**Effective electron mass and band gap for a set of crystals of three elements**

The table lists the effective electron mass and band gap of 10 crystals of three elements, calculated with PBE in SIESTA 5.4.2.

| crystal | structure | electron mass (mₑ) | band gap (eV) |
|---|---|---|---|
| Ga4P3F3 | C2 | 0.13 | 0.740 |
| LiInTe2 | I4/mcm | 0.21 | 0.330 |
| Mg2BeO3 | Imm2 | 0.36 | 3.944 |
| Cs4Cu6Te5 | P31m | 0.43 | 1.942 |
| AlBN2 | R-3m | 0.46 | 2.461 |
| Na3LiC4 | Pmm2 | 0.82 | 3.228 |
| Y2GaH9 | P-3m1 | 0.85 | 2.090 |
| NaPN2 | I-42d | 0.95 | 4.497 |
| AgReO4 | I4_1/a | 0.98 | 2.514 |
| CaWO4 | I4_1/amd | 1.14 | 4.248 |

In most pairs of crystals, the one with the larger effective electron mass also has the larger band gap. Y2GaH9 goes against this: its effective electron mass is larger than that of Mg2BeO3 (0.85 mₑ against 0.36 mₑ), yet its band gap is smaller (2.090 eV against 3.944 eV). Of all entries, CaWO4 has the largest effective electron mass, at 1.14 mₑ, while Ga4P3F3 has the smallest, at 0.13 mₑ.